Computed volumes per atom for a set of crystals that contain chlorine

The following table reports calculated volumes per atom for 13 crystals that contain chlorine. The calculations were made with PET-OMat-S+D3(BJ), and UPET was used throughout. The values of mean atomic mass are taken from the formula of each crystal and were not calculated.

| crystal | structure | volume per atom (Å³) | mean atomic mass (u) |
|---|---|---|---|
| CsTlICl | P4mm | 45.36 | 124.9 |
| Ca2Cd2AsPCl2 | Pmm2 | 27.40 | 60.2 |
| CuCl | zinc blende | 18.81 | 49.5 |
| BaCSNCl | P2_1/m | 23.19 | 46.2 |
| K3BrCl2 | Immm | 32.32 | 44.7 |
| CsRbPb2Cl6 | Pmn2_1 | 32.10 | 84.5 |
| TaInCl8 | P2 | 27.82 | 57.9 |
| RbClO4 | F-43m | 18.79 | 30.8 |
| H17C20N2ClO4 | P1 | 9.78 | 8.7 |
| AlGaCl6 | C2 | 22.83 | 38.7 |
| CsSrCl3 | P1 | 36.19 | 65.4 |
| CuTe2Cl | P2_1/c | 25.36 | 88.5 |
| ScAuCl4 | C2/m | 26.32 | 64.0 |

The volume per atom generally increases with the mean atomic mass. Where the mean atomic mass is higher, the volume per atom is for the most part larger too. An exception is found in CuTe2Cl and K3BrCl2. The mean atomic mass of CuTe2Cl is higher (88.5 u against 44.7 u), but its volume per atom, at 25.36 Å³, is smaller than that of K3BrCl2, at 32.32 Å³.